# Band gaps for crystals of four elements

The table below lists the band gaps of 15 crystals of four elements, calculated with TPSS in VASP. The crystal structures were relaxed with PBEsol before these calculations. The column of mean atomic mass derives from the chemical formula rather than from the calculations.

| crystal | structure | mean atomic mass (u) | band gap (eV) |
|---|---|---|---|
| Y2HfGeO7 | Cm | 49.18 | 4.66 |
| Sc2AlGaO6 | P-6m2 | 28.26 | 3.40 |
| Li5PS4Cl2 | Amm2 | 22.07 | 2.87 |
| ZrTiPb2O6 | Amm2 | 64.95 | 2.76 |
| Sr2ZrTiO6 | P4/mmm | 41.03 | 1.95 |
| Al3GaIn2N6 | Cm | 38.70 | 1.65 |
| Ba2VGaO6 | Fm-3m | 49.13 | 1.56 |
| CrW2MoO12 | Imm2 | 44.23 | 0.31 |
| Sc2GeTe3Se | Imm2 | 89.19 | 0.16 |
| ZrVSiGe | Pmm2 | 60.72 | 0.00 |
| Fe2Sb2PS | Pm | 69.71 | 0.00 |
| TiVSiGe | Cm | 49.88 | 0.00 |
| Ga3In3Sb2N4 | P3m1 | 71.10 | 0.00 |
| La2ZrCoO6 | P4/mmm | 52.40 | 0.00 |
| Y2InPdSn4 | P4/mmm | 109.24 | 0.00 |

Taking only the 7 crystals that contain oxygen, the mean band gap comes to 2.09 eV. The remaining crystals give 0.58 eV. Crystals with a larger band gap mostly have a lower mean atomic mass. For Y2HfGeO7 and Al3GaIn2N6, the tendency is reversed. Although Y2HfGeO7 has the larger band gap (4.66 eV against 1.65 eV), its mean atomic mass of 49.18 u is higher than that of Al3GaIn2N6, 38.70 u.